## Band gap, maximum zone-centre phonon frequency without LO shift and shear modulus for a set of crystals of three elements

Below are the band gap, maximum zone-centre phonon frequency without LO shift and shear modulus for 8 crystals of three elements, calculated with PBEsol as implemented in Quantum ESPRESSO 7.5.

```
crystal   structure  band gap (eV)  max. phonon at Γ, no LO shift (cm⁻¹)  shear modulus (GPa)
Sr2CaF6        Immm          6.923                                345.86                35.66
RbClO4     P4_2/nmc          5.597                               1125.11                 4.82
ScAuO2         R-3m          1.793                                663.87                44.26
ZrSiO4         Cmmm          1.385                                834.57               126.25
ScAgS2         R-3m          1.245                                289.56                13.18
Ru4Si3Ge         R3          0.184                                436.39               105.53
Hf2TiC3        Immm          0.000                                680.85               184.40
NbCo2Ir      P4/mmm          0.000                                242.99               163.06
```

Hf2TiC3 has the highest shear modulus in the table at 184.40 GPa, while RbClO4 has the lowest at 4.82 GPa. The shear modulus and the band gap broadly run against each other here: where the first is higher, the second is usually smaller. This does not hold for ScAuO2 and ScAgS2: the shear modulus of ScAuO2 is higher (44.26 GPa compared with 13.18 GPa), but its band gap is larger, 1.793 eV against 1.245 eV.